Listed here are 9 point defects in crystals that contain molybdenum together with their distance to the site's neighbours, density of states near the Fermi level and change in volume per atom, which were obtained from PBEsol calculations in VASP 6.6.1.

| crystal | crystal structure | defect | mean distance to neighbours (Å) | DOS within 0.4 eV of the Fermi level (states/eV per atom) | change in volume (%) |
|---|---|---|---|---|---|
| Al5Mo3 | Pmmm | 16.7% Nb | 2.8133 | 0.6 | 1.238 |
| MoSi | P2_13 | 25% Bi | 2.9407 | 0.6 | 10.907 |
| CrMoC2 | P6_3/mmc | 12.5% Co | 2.0682 | 0.6 | -0.235 |
| W2Mo3N5 | P-6m2 | 6.67% P | 2.3706 | 0.5 | 3.326 |
| MoSiC2 | R3m | Al-doped, cell of 28 atoms | 2.0236 | 0.4 | 1.044 |
| TaMo3N4 | C2/m | 16.7% W | 2.1765 | 0.4 | 0.187 |
| TaMoN2 | P3m1 | O-doped, cell of 32 atoms | 2.2444 | 0.3 | 0.450 |
| MoB2 | R-3m | C-doped, cell of 24 atoms | 1.7784 | 0.3 | -0.803 |
| W3MoSi8 | P2/m | 12.5% In | 2.7224 | 0.2 | 5.490 |

Moving to entries with a larger distance to the site's neighbours, one usually finds that the change in volume per atom is larger as well. This does not hold for TaMo3N4 with 16.7% W compared with Al-doped MoSiC2. With a larger distance to the site's neighbours, 2.1765 Å versus 2.0236 Å, TaMo3N4 with 16.7% W nonetheless has a smaller change in volume per atom, 0.187 % versus 1.044 %. Among these crystals, MoSi with 25% Bi has the largest distance to the site's neighbours, 2.9407 Å, and C-doped MoB2 the smallest distance to the site's neighbours, 1.7784 Å.